Formation energy, Poisson's ratio and elastic constant C13 computed for crystals of four elements

Listed below are 12 crystals of four elements together with their formation energy, Poisson's ratio and elastic constant C13. All values were obtained from MACE-MPA-0 calculations performed in MACE 0.3.16.

| crystal | formation energy (eV/atom) | Poisson's ratio | C13 (GPa) |
|---|---|---|---|
| BaSrHf6O12 (R3m) | -2.9841 | 0.403 | 68.64 |
| GaInAg2S4 (I-42m) | -0.4676 | 0.350 | 47.04 |
| ScIn2BiO6 (P-3m1) | -2.0254 | 0.349 | 101.60 |
| LaTiSO2 (P4/mmm) | -2.6578 | 0.342 | 76.82 |
| RbRu2BiO6 (P4/mmm) | -1.1764 | 0.338 | 136.44 |
| TiTaNbRu9 (P4mm) | -0.1639 | 0.332 | 203.52 |
| InSnPS6 (R3) | -0.1638 | 0.314 | 23.53 |
| SrNbAsO6 (P312) | -2.3877 | 0.312 | 44.89 |
| AlB2Sb2As (P3m1) | 0.1478 | 0.308 | 53.09 |
| AlGa5SbAs5 (P3m1) | -0.3247 | 0.293 | 32.58 |
| CaSn2PbO6 (P4/mmm) | -1.8728 | 0.270 | 84.75 |
| K2La2Si3O10 (I4/mmm) | -2.8261 | 0.245 | 71.00 |

These data do not suggest a clear dependence of the Poisson's ratio on the formation energy. Values of the Poisson's ratio lie between 0.245, for K2La2Si3O10, and 0.403, for BaSrHf6O12.